Films that contain bismuth: mean nearest-neighbour distance and surface energy

Here are 11 films that contain bismuth with their mean nearest-neighbour distance and surface energy. The values come from PET-OMAD-S calculations run in UPET.

| crystal | crystal structure | film | mean nearest-neighbour distance (Å) | surface energy (J/m²) |
|---|---|---|---|---|
| BiSb3Te4Se2(010) | Cm | 4.2 Å | 2.697 | 0.245 |
| AlInBiAs(11-20) | R3m | 20.1 Å | 2.572 | 0.436 |
| Ti2TaBi(110) | P4/mmm | 7.4 Å | 2.772 | 1.307 |
| Li3YBi2(10-10) | P-3m1 | 4.0 Å | 2.880 | 0.870 |
| BiAs(100) | C2/m | 14.4 Å | 2.693 | 0.248 |
| Ga2BiSb(11-20) | R3m | 4.5 Å | 2.639 | 0.388 |
| InBi(001) | P4/nmm | 9.8 Å | 3.053 | 0.235 |
| CaMg2Bi2(11-20) | P-3m1 | 4.8 Å | 2.928 | 0.520 |
| BiVO4(101) | I4_1/a | 14.0 Å | 1.806 | 0.465 |
| PdBi2(010) | C2/m | 6.5 Å | 2.782 | 0.608 |
| SrMg2Bi2(11-20) | P-3m1 | 9.7 Å | 2.979 | 0.546 |

There's no clear trend linking the mean nearest-neighbour distance to the surface energy among these crystals. At the top end for surface energy is Ti2TaBi(110) with 1.307 J/m². At the bottom is InBi(001) with 0.235 J/m².